We calculated the minimum direct gap, effective electron mass, mean nearest-neighbour distance and formation energy for 11 crystals of four elements and collected the results in the table below. The method was PBEsol, and the program was VASP.

```
crystal	minimum direct gap (eV)	electron mass (mₑ)	mean nearest-neighbour distance (Å)	formation energy (eV/atom)
AlGa2InAs4 (Pm)	0.5	0.04	2.470	-0.29
SrPbNF (R3m)	1.5	0.26	2.424	-1.51
Al2Ga3InP6 (Cm)	1.3	0.21	2.369	-0.41
Cd2Si2AsP3 (C2)	1.2	0.33	2.339	-0.17
Al3GaCd2S8 (C2)	2.6	0.25	2.301	-0.90
Li2NbSbO6 (P4/m)	2.3	0.35	2.045	-2.11
KHf2SbO6 (I-42m)	1.9	0.46	2.162	-2.69
Zr2TiPb3O9 (Cmmm)	2.5	0.53	2.109	-2.49
ZnAlGaSe4 (I-4)	1.9	0.16	2.416	-0.70
Mg2Cd4Se3S3 (P3m1)	1.1	0.13	2.538	-0.82
Na2WSnO6 (R-3)	3.1	0.59	2.018	-2.02
```

Next we compared the effective electron mass with the mean nearest-neighbour distance. Crystals with a larger effective electron mass mostly had a smaller mean nearest-neighbour distance, though not in every case. The trend breaks for SrPbNF and Al2Ga3InP6. Although the effective electron mass of SrPbNF is larger (0.26 mₑ, compared with 0.21 mₑ for Al2Ga3InP6), the mean nearest-neighbour distance of SrPbNF is larger (2.424 Å, compared with 2.369 Å). Of all the crystals, Mg2Cd4Se3S3 had the largest mean nearest-neighbour distance (2.538 Å), while Na2WSnO6 had the smallest (2.018 Å).

It is worth keeping in mind that these calculations said nothing about whether every crystal here can be made. Some are known only on paper.